Calculated density, mean nearest-neighbour distance and formation energy for crystals that contain gallium

Below are the density, mean nearest-neighbour distance and formation energy of 13 crystals that contain gallium. Every value was computed with PBEsol using VASP. Some of these crystals exist only on paper, and calculations like these do not show which of them can be made.

```
crystal        structure  density (g/cm³)  mean nearest-neighbour distance (Å)  formation energy (eV/atom)
La2AlGaO6         P4/mbm              7.0                                2.027                     −3.1255
ScAl4Ga2InO12         P1              4.6                                1.845                     −2.6676
Li2AlGaO4         Pmn2_1              3.5                                1.831                     −2.4385
MgAl2Ga2CdO8        Imm2              5.2                                1.956                     −2.3877
Sc4GaInN6           C2/m              5.6                                2.187                     −1.3461
GaCd2AgO4           Aem2              6.5                                1.989                     −1.0922
Al2GaInSe2S4          Pm              3.6                                2.335                     −0.7297
AlGaTl2Se4         I-42m              6.7                                2.615                     −0.6204
Al3Ga3As2P4           Cm              3.7                                2.376                     −0.4449
Ga3Ni5              Cmmm              9.1                                2.435                     −0.4208
MgGaTe2I            P2/m              5.0                                2.794                     −0.3744
AlGa2As3              Cc              4.8                                2.453                     −0.3511
Al2Ga4SbAs3P2         Cm              4.5                                2.416                     −0.3059
```

The table shows no clear relationship between the density and the mean nearest-neighbour distance.